Below are elastic constant C44, maximum zone-centre phonon frequency without LO shift, Young's modulus and elastic constant C11 of 17 crystals of three elements. All values were calculated with MACE-MPA-0+D3(BJ) in MACE.

| crystal | C44 (GPa) | max. phonon at Γ, no LO shift (cm⁻¹) | Young's modulus (GPa) | C11 (GPa) |
|---|---|---|---|---|
| CuAgCl2 (P4/mmm) | 9.19 | 237 | 22.18 | 64.13 |
| Zr2Hf3Se10 (P-3m1) | 12.03 | 231 | 58.55 | 111.68 |
| GaIn3S4 (P3m1) | 14.16 | 311 | 53.18 | 79.29 |
| Hf3Se5S (P31m) | 14.39 | 288 | 65.53 | 120.54 |
| Bi4P2Se3 (P-3m1) | 20.41 | 232 | 41.54 | 72.71 |
| NaTlSe2 (R-3m) | 21.12 | 167 | 43.08 | 63.06 |
| LiInSe2 (P-4m2) | 21.74 | 390 | 38.60 | 69.73 |
| Ga2GeS (I-42d) | 29.03 | 262 | 63.17 | 95.76 |
| MgH2O2 (P-3m1) | 33.72 | 3760 | 115.15 | 178.45 |
| ZrGeO4 (I-4m2) | 45.28 | 697 | 145.55 | 268.54 |
| MgGeO3 (R-3c) | 52.99 | 747 | 159.27 | 258.61 |
| Zn3CdO4 (R-3m) | 59.38 | 510 | 161.84 | 251.01 |
| InPO4 (I4_1/amd) | 71.84 | 1001 | 165.13 | 234.77 |
| ScInO3 (R3c) | 74.12 | 623 | 192.16 | 283.46 |
| Sr2Ta2O7 (Fd-3m) | 100.50 | 805 | 215.08 | 235.92 |
| Sc3In2N5 (R-3m) | 101.70 | 570 | 293.86 | 391.26 |
| Sc4GaN5 (R-3m) | 131.16 | 651 | 358.20 | 433.65 |

The maximum zone-centre phonon frequency without LO shift is highest for MgH2O2, at 3760 cm⁻¹, and lowest for NaTlSe2, at 167 cm⁻¹. Crystals with a higher maximum zone-centre phonon frequency without LO shift mostly have a higher elastic constant C44 as well. An exception: MgH2O2 has a higher maximum zone-centre phonon frequency without LO shift than Sc3In2N5 (3760 cm⁻¹ against 570 cm⁻¹), while its elastic constant C44 is lower (33.72 GPa against 101.70 GPa). The tendency also fails for InPO4 and Sc4GaN5. With 1001 cm⁻¹ against 651 cm⁻¹, InPO4 has the higher maximum zone-centre phonon frequency without LO shift, while its elastic constant C44 is lower: 71.84 GPa against 131.16 GPa.